# Density, Fermi velocity and mean nearest-neighbour distance for crystals that contain silicon

For 11 crystals that contain silicon we ran PBEsol calculations in VASP. The table shows the resulting density, Fermi velocity and mean nearest-neighbour distance.

```
crystal,density (g/cm³),mean Fermi velocity (×10⁵ m/s),mean nearest-neighbour distance (Å)
ThSi (P6_3/mmc),6.63,2.8,2.9044
TaNbSi2 (Heusler),8.97,4.8,2.7068
SiGeSn2 (Fmm2),6.38,9.4,2.6099
MoSi (Cmmm),7.31,6.7,2.5193
CrCoRuSi (F-43m),8.48,2.0,2.4805
NiRuSiGe (P4mm),8.72,4.9,2.4794
VCoSi2 (P4/mmm),6.02,2.0,2.4774
PdSi (P4/nmm),8.00,7.3,2.4615
NiSiAs (half-Heusler),6.03,5.8,2.4363
WSi2 (P4/mmm),8.46,3.6,2.4154
Mo2SiC (R-3m),7.60,4.1,2.2469
```

We do not see any clear link between density and Fermi velocity for these crystals. Compare VCoSi2 and NiSiAs. Their density is close (6.02 g/cm³ versus 6.03 g/cm³), while their Fermi velocity is not (2.0 ×10⁵ m/s versus 5.8 ×10⁵ m/s).